The following entries cover 8 point defects in crystals that contain carbon. Their defect formation energy, outward shift of the neighbours and maximum shift of a host atom are calculated values, obtained with SevenNet-0 in SevenNet.

```
crystal    crystal structure                                           defect  defect formation energy (eV)  mean outward shift of neighbours (Å)  max. shift of a host atom (Å)
K2CaC2O6                R-3m                      C vacancy, cell of 32 atoms                           7.7                                -0.066                           0.61
TiC              zinc blende                     Ti vacancy, cell of 53 atoms                           6.9                                 0.498                           0.50
SiC              zinc blende               Si-on-C antisite, cell of 54 atoms                           3.4                                 0.330                           0.33
CrMoC2              P6_3/mmc                     Cr vacancy, cell of 31 atoms                           3.2                                 0.017                           0.19
Ti4CN3                  R-3m  C-on-N antisite (site 2 of 2), cell of 32 atoms                           1.4                                -0.009                           0.02
Ti4InSbC2              P-6m2              Ti-on-Sb antisite, cell of 32 atoms                           0.5                                 0.003                           0.01
Ge4SnC3                 P3m1       Ge vacancy (site 4 of 4), cell of 31 atoms                           0.3                                 0.226                           0.67
Si2GeC                   R3m              Si-on-Ge antisite, cell of 28 atoms                          -0.6                                -0.033                           0.57
```

The outward shift of the neighbours ranges from -0.066 Å for the C vacancy in K2CaC2O6 to 0.498 Å for the Ti vacancy in TiC. Within this set, knowing the outward shift of the neighbours of a crystal says little about its defect formation energy.

Only neutral defects are treated, and the energies refer to atoms exchanged with the pure elements.